# Crystals of space group P4/mmm: calculated density and minimum optical phonon frequency

Using MACE with MACE-MPA-0, I obtained density and minimum optical phonon frequency for 14 crystals of space group P4/mmm. These are listed in the table.

```
crystal     density (g/cm³)  min. optical phonon at Γ (cm⁻¹)
SrLiO2                3.810                               99
SrZr3O6               5.250                             -217
KScSn2O6              5.273                             -269
MgCu3O4               6.069                               92
Zr2AuSbO6             7.039                             -232
La2ZrPbO6             7.096                             -242
Ni8AsC                7.126                             -231
Ti3SnPb2O9            7.281                             -181
Co4CuPd               7.486                             -115
Zr4Cu3Ir              8.796                              -46
LuNbPb2O6             8.813                             -269
SrTa2PbO6             9.247                               53
RuMoN2                9.315                             -384
Fe2PdIr              12.370                               83
```

The highest minimum optical phonon frequency in the table belongs to SrLiO2 (99 cm⁻¹), the lowest to RuMoN2 (-384 cm⁻¹). Comparing the density with the minimum optical phonon frequency, I find no consistent pattern. The density hardly separates SrTa2PbO6 from RuMoN2 (9.247 g/cm³ against 9.315 g/cm³). The minimum optical phonon frequency, however, does: 53 cm⁻¹ for SrTa2PbO6, -384 cm⁻¹ for RuMoN2. The mean minimum optical phonon frequency is -22 cm⁻¹ for the 3 crystals that contain strontium and -163 cm⁻¹ for those that do not.

A negative entry in the table of phonon frequencies marks an imaginary frequency. I take it as a sign that the structure is unstable in the form I computed.